Crystals that contain tantalum: volume per atom and density

I used VASP with PBE to calculate the volume per atom and density of 7 crystals that contain tantalum, and the table lists the results.

| crystal | structure | volume per atom (Å³) | density (g/cm³) |
|---|---|---|---|
| TaW3N4 | P-3m1 | 10.4 | 15.68 |
| Ta10Si3Ge3 | Fmm2 | 16.4 | 13.33 |
| TaZn2Ru | Heusler | 14.7 | 11.67 |
| TaCrMo4N6 | P3m1 | 10.0 | 9.72 |
| LiTa2AuO6 | R3 | 11.9 | 9.24 |
| LaTaSiGeO8 | I-4m2 | 12.7 | 5.98 |
| ScTi2TaO8 | I-4 | 10.6 | 5.88 |

The volume per atom does not follow the density in any evident way here. The mean atomic mass divided by the volume per atom gives the density. If the mass is in u and the volume in Å³, the result must be multiplied by 1.6605 to obtain g/cm³. Among these crystals, the volume per atom reaches its maximum of 16.4 Å³ for Ta10Si3Ge3 and its minimum of 10.0 Å³ for TaCrMo4N6.

PBE usually gives volumes slightly larger than measured, and therefore densities slightly too low. Whether each of these crystals can actually be made is not shown by such calculations. Some are known only on paper.